Computed band gaps for crystals of space group P6_3/mmc

Listed below are 7 crystals of space group P6_3/mmc together with their band gaps, as calculated with WC using Elk 10.4.9. Before these calculations, all structures were relaxed with r2SCAN. The column with the mean atomic mass is derived from the formula and not from any calculation.

```
crystal  mean atomic mass (u)  band gap (eV)
NiSi                    43.39           0.00
Pd2Si                   80.31           0.00
GeTe                   100.11           0.28
Si                      28.09           0.32
SnTe                   123.16           0.43
Li3P                    12.95           0.64
PbTe                   167.40           1.08
```

Along GeTe 0.28 eV, SnTe 0.43 eV, PbTe 1.08 eV, where only one element changes down its group, the band gap increases throughout. Knowing the mean atomic mass of a crystal in this table gives no clear indication of its band gap.